The table lists the density and mean nearest-neighbour distance of 14 crystals that contain antimony, calculated with PBEsol in the unnamed plane-wave code.

| crystal | structure | density (g/cm³) | mean nearest-neighbour distance (Å) |
|---|---|---|---|
| Pa3Sb4 | I-43d | 10.667 | 3.0889 |
| SnSb | Pmma | 7.239 | 3.0449 |
| Ba2VMnSb4 | I-4m2 | 6.315 | 2.9699 |
| La4Pt4Bi3Sb | P-43m | 10.811 | 2.9417 |
| SrCaCd4Sb4 | C2/m | 6.147 | 2.9337 |
| In8Ag6BiSb | Cm | 8.589 | 2.8395 |
| Ca3Ag2AuSb2P | Pm | 6.757 | 2.7934 |
| MgSiSb2 | I-42d | 4.114 | 2.6373 |
| Al2In2Sb3As | Cmm2 | 5.002 | 2.6128 |
| Al5SbAs4 | Imm2 | 3.849 | 2.4759 |
| Ga6SbAs2P3 | Cm | 4.878 | 2.3920 |
| Al4Sb3N | Cm | 4.434 | 2.2805 |
| AlGa5SbN5 | P3m1 | 5.764 | 1.9984 |
| VNiSbO6 | Cc | 4.447 | 1.8085 |

Pa3Sb4 has the largest mean nearest-neighbour distance in the table (3.0889 Å), and VNiSbO6 has the smallest mean nearest-neighbour distance (1.8085 Å). The data show a general trend of density rising with mean nearest-neighbour distance. Compared with AlGa5SbN5, MgSiSb2 has a larger mean nearest-neighbour distance (2.6373 Å against 1.9984 Å), while its density is lower (4.114 g/cm³ against 5.764 g/cm³). Another exception concerns Ba2VMnSb4 and In8Ag6BiSb. Although Ba2VMnSb4 has the larger mean nearest-neighbour distance of the two (2.9699 Å against 2.8395 Å), the density of Ba2VMnSb4 is lower (6.315 g/cm³ against 8.589 g/cm³). La4Pt4Bi3Sb and SrCaCd4Sb4 have nearly equal mean nearest-neighbour distance (2.9417 Å and 2.9337 Å) but clearly different density (10.811 g/cm³ and 6.147 g/cm³).